Below are the calculated minimum direct gap, effective hole mass and effective electron mass of 9 crystals of four elements. The calculations used PBE as implemented in GPAW. The crystal structures used here had been relaxed beforehand with PBEsol. The mean atomic mass depends only on the formula of a crystal and is therefore not part of the calculated results.

```
crystal	structure	minimum direct gap (eV)	hole mass (mₑ)	electron mass (mₑ)	mean atomic mass (u)
AlGaIn2Te6	P1	0.6	0.31	0.15	109
BaHf2PbO6	Amm2	3.9	1.62	0.91	80
Ga2InAs2P	Imm2	0.4	0.08	0.04	73
BaSrCdO3	Imm2	0.9	1.40	0.40	64
Ba2HfTiO6	Fm-3m	2.5	1.16	0.64	60
Sr2TiPbO6	P4mm	1.5	1.48	0.32	53
Hf2SiGeO8	Cmm2	2.7	2.16	0.62	49
Na2NbBiO6	R3	1.6	3.68	0.49	44
NaLi3H8N4	C2	2.9	2.86	0.53	7
```

In most pairs of crystals, the one with the larger effective hole mass has the lower mean atomic mass. A departure from this pattern is seen for BaHf2PbO6 and Ba2HfTiO6. Their effective hole masses are 1.62 mₑ and 1.16 mₑ, so BaHf2PbO6 has the larger effective hole mass, but the mean atomic masses are 80 u and 60 u, so the mean atomic mass of BaHf2PbO6 is higher. Among these crystals, Na2NbBiO6 has the largest effective hole mass, 3.68 mₑ, and Ga2InAs2P has the smallest, 0.08 mₑ.